Values of formation energy, density and mean nearest-neighbour distance in crystals that contain phosphorus

This entry gives the calculated formation energy, density and mean nearest-neighbour distance for 12 crystals that contain phosphorus, obtained with PET-MAD-S 1.6 in UPET. The mean atomic mass does not come from the calculations. It follows from the formula.

```
crystal         structure  formation energy (eV/atom)  density (g/cm³)  mean atomic mass (u)  mean nearest-neighbour distance (Å)
Ca2P                 R-3m                      -1.033            1.765                    37                               2.8347
Ca3P2               P-3m1                      -1.321            2.286                    36                               2.8740
GaAlP2               P3m1                      -0.622            3.224                    40                               2.3647
Al3Ga2InAs2P4          P1                      -0.564            3.832                    51                               2.3947
BeCdSn2P4             I-4                      -0.221            4.433                    60                               2.3364
AlGaInAs2P             Pm                      -0.481            4.566                    65                               2.4390
Ga2InAsP2              Cm                      -0.441            4.747                    65                               2.4054
AlIn4As3P2          I-4m2                      -0.418            4.907                    77                               2.5438
GaInSbP        I2_12_12_1                      -0.282            5.193                    84                               2.5106
Al4Tl4SbAs3P4        P3m1                      -0.171            5.594                    87                               2.5219
Zr2Ge2PF             P4mm                      -1.262            6.148                    63                               2.6088
MoP              P6_3/mmc                      -0.687            7.307                    63                               2.4548
```

Al4Tl4SbAs3P4 shows the highest formation energy in the table, at -0.171 eV/atom, while Ca3P2 shows the lowest formation energy, at -1.321 eV/atom. In most pairs of crystals, the one with the higher formation energy also has the higher mean atomic mass.

BeCdSn2P4 runs against this trend. Its formation energy is higher than that of AlGaInAs2P (-0.221 eV/atom against -0.481 eV/atom), yet its mean atomic mass is lower (60 u against 65 u). The tendency fails for GaAlP2 and Zr2Ge2PF too. Here GaAlP2 has the higher formation energy, -0.622 eV/atom against -1.262 eV/atom, but its mean atomic mass (40 u) is lower than that of Zr2Ge2PF (63 u). The 5 crystals that contain arsenic have a mean formation energy of -0.415 eV/atom, the others a mean of -0.775 eV/atom.